### Computed longitudinal speed of sound and Debye temperature for crystals of space group I-4

The table below lists the longitudinal speed of sound and Debye temperature of 10 crystals of space group I-4, all calculated with PBEsol in VASP.

| crystal | longitudinal speed of sound (km/s) | elastic Debye temperature (K) |
|---|---|---|
| GaCuHg2Te4 | 3.2 | 174 |
| Al2CdS4 | 4.7 | 313 |
| LiSiBS4 | 6.0 | 418 |
| LiIn2CuTe4 | 3.2 | 175 |
| Ga2CuAgSe4 | 4.1 | 242 |
| MgCdGe2P4 | 5.5 | 351 |
| NaGa2AgTe4 | 3.0 | 128 |
| Al2HgS4 | 4.2 | 276 |
| GaInCdSe4 | 3.3 | 204 |
| Si4GeSnC2 | 7.3 | 568 |

Where the longitudinal speed of sound is higher, the Debye temperature tends to be higher too. Between NaGa2AgTe4, at 3.0 km/s, and Si4GeSnC2, at 7.3 km/s, lie the longitudinal speeds of sound of all the other crystals.